Results for point defects in crystals that contain lead: maximum gap near the Fermi level and change in volume per atom

The following table gives calculated values of the maximum gap near the Fermi level and change in volume per atom for 11 point defects in crystals that contain lead. All calculations were carried out with PBEsol in VASP 6.6.1.

| crystal | crystal structure | defect | max. gap near the Fermi level (eV) | change in volume (%) |
|---|---|---|---|---|
| PbBrF | P4/nmm | I-doped, cell of 24 atoms | 2.282 | 2.35 |
| PbTiO3 | P4mm | Hf-doped, cell of 30 atoms | 1.843 | 1.45 |
| ZrTiPb2O6 | I4mm | F-doped, cell of 30 atoms | 2.396 | 0.93 |
| CaPbS2 | R-3m | As-doped, cell of 28 atoms | 1.457 | 0.39 |
| SnPbTe2 | R-3m | 14.3% Tl | 0.252 | 0.09 |
| Li2GePbS4 | I-42m | Al-doped, cell of 32 atoms | 2.114 | −0.30 |
| ZrTi2Pb3O9 | Pm | Fe-doped, cell of 30 atoms | 0.859 | −0.92 |
| SrHf2PbO6 | I-42m | V-doped, cell of 40 atoms | 1.898 | −1.88 |
| Pb5Te4Se | R-3m | 6.67% Al | 0.530 | −1.97 |
| Pb2TeSe | R-3m | Al-doped, cell of 28 atoms | 0.656 | −2.32 |
| WPbO4 | P2_13 | V-doped, cell of 24 atoms | 3.525 | −3.88 |

The change in volume per atom and the maximum gap near the Fermi level did not show any clear connection here.